## Crystals of two elements: transverse speed of sound, basal-plane thermal expansion coefficient at 300 K and heat capacity at 300 K

For 10 crystals of two elements, the transverse speed of sound, basal-plane thermal expansion coefficient at 300 K and heat capacity at 300 K were calculated with PBEsol in VASP 6.6.1, and the results are collected in the table.

<table>
<tr><th>crystal</th><th>transverse speed of sound (km/s)</th><th>basal-plane thermal expansion coefficient at 300 K (×10⁻⁶/K)</th><th>isobaric heat capacity at 300 K (J/(K·mol of atoms))</th></tr>
<tr><td>RhTe (NiAs type)</td><td>2.031</td><td>14</td><td>25</td></tr>
<tr><td>TaAl3 (P4/mmm)</td><td>2.572</td><td>12</td><td>23</td></tr>
<tr><td>La2O3 (P-3m1)</td><td>2.549</td><td>10</td><td>22</td></tr>
<tr><td>CoSb (NiAs type)</td><td>2.868</td><td>10</td><td>24</td></tr>
<tr><td>NiRu (R-3m)</td><td>3.603</td><td>9</td><td>25</td></tr>
<tr><td>ZnSe (wurtzite)</td><td>2.293</td><td>7</td><td>24</td></tr>
<tr><td>TaSi2 (I4/mmm)</td><td>4.037</td><td>7</td><td>22</td></tr>
<tr><td>NbMo3 (P4/mmm)</td><td>3.342</td><td>5</td><td>24</td></tr>
<tr><td>WMo (P4/nmm)</td><td>3.063</td><td>5</td><td>24</td></tr>
<tr><td>Si5Ge (P3m1)</td><td>4.577</td><td>3</td><td>21</td></tr>
</table>

On the whole, the crystals whose basal-plane thermal expansion coefficient at 300 K is larger are those whose transverse speed of sound is lower. The trend does not hold everywhere. Compared with ZnSe, CoSb has a larger basal-plane thermal expansion coefficient at 300 K (10 ×10⁻⁶/K against 7 ×10⁻⁶/K), but its transverse speed of sound is higher (2.868 km/s against 2.293 km/s). Likewise, the transverse speed of sound of NiRu is higher than that of WMo (3.603 km/s and 3.063 km/s), even though NiRu has a larger basal-plane thermal expansion coefficient at 300 K (9 ×10⁻⁶/K and 5 ×10⁻⁶/K). The highest transverse speed of sound in the table belongs to Si5Ge (4.577 km/s), the lowest to RhTe (2.031 km/s).